Longitudinal speed of sound, transverse speed of sound and Young's modulus for a set of crystals of four elements

The longitudinal speed of sound, transverse speed of sound and Young's modulus given here for 10 crystals of four elements are calculated values, obtained with PET-OMAD-S in UPET 0.3.1. Unlike the other columns, the mean atomic mass is derived directly from the formula rather than calculated.

| crystal | structure | longitudinal speed of sound (km/s) | transverse speed of sound (km/s) | mean atomic mass (u) | Young's modulus (GPa) |
|---|---|---|---|---|---|
| LiCu2AgTe2 | P-3m1 | 3.248 | 1.4 | 82.9 | 38.22 |
| InCdS2Br | C2/m | 3.557 | 2.0 | 74.3 | 51.59 |
| Ca2MgCd3Sb4 | Cm | 3.599 | 2.0 | 92.9 | 55.82 |
| GaIn2AsP2 | I-4m2 | 4.629 | 2.5 | 72.7 | 80.23 |
| Ga4SbAs2P | P-42m | 4.654 | 2.7 | 72.7 | 93.37 |
| InBSbP | R3m | 4.927 | 2.8 | 69.6 | 107.24 |
| W2MoS3O6 | Cmmm | 6.716 | 3.9 | 54.7 | 186.34 |
| CaZrPN | R3m | 6.799 | 3.9 | 44.1 | 169.44 |
| Ti2WSi5Ge | C2 | 6.881 | 4.2 | 54.7 | 275.76 |
| Sc3Al2InN6 | P-1 | 8.602 | 5.1 | 32.3 | 330.35 |

A general tendency is observed for the transverse speed of sound and the Young's modulus to rise together. Among the crystals listed, Sc3Al2InN6 has the highest Young's modulus, at 330.35 GPa, and LiCu2AgTe2 the lowest, at 38.22 GPa.